The table lists minimum direct gaps for 12 crystals that contain oxygen, calculated with G0W0@PBEsol in VASP. A note on structures. These were relaxed with PBE before the calculations here. The mean atomic mass comes straight from the formula. It is not an output of the calculations.

| crystal | structure | mean atomic mass (u) | minimum direct gap (eV) |
|---|---|---|---|
| MgZn3O4 | Cm | 35.6 | 2.734 |
| Ba2TiSnO6 | P4mm | 53.7 | 4.258 |
| CdSi2SnO7 | C2 | 36.3 | 4.874 |
| NbAlO4 | P-4m2 | 30.6 | 3.575 |
| Zr2HfTiO8 | Pmm2 | 44.7 | 3.954 |
| SrHfO3 | cubic perovskite | 62.8 | 5.831 |
| HfTeH2O6 | R-3 | 40.4 | 4.257 |
| BeO | wurtzite | 12.5 | 10.139 |
| ScInO3 | P6_3/mmc | 41.6 | 3.357 |
| HfO2 | Pca2_1 | 70.2 | 6.338 |
| BaTiO3 | P4mm | 46.6 | 3.939 |
| RbClO4 | F-43m | 30.8 | 8.543 |

In this set, BeO has the largest minimum direct gap: 10.139 eV. MgZn3O4 lies at the other end, with 2.734 eV. In this table, knowing the minimum direct gap of a crystal tells you little about its mean atomic mass. The two are not clearly linked. A word of caution. These calculations do not show whether a crystal can be made. Some of the crystals here exist only on paper.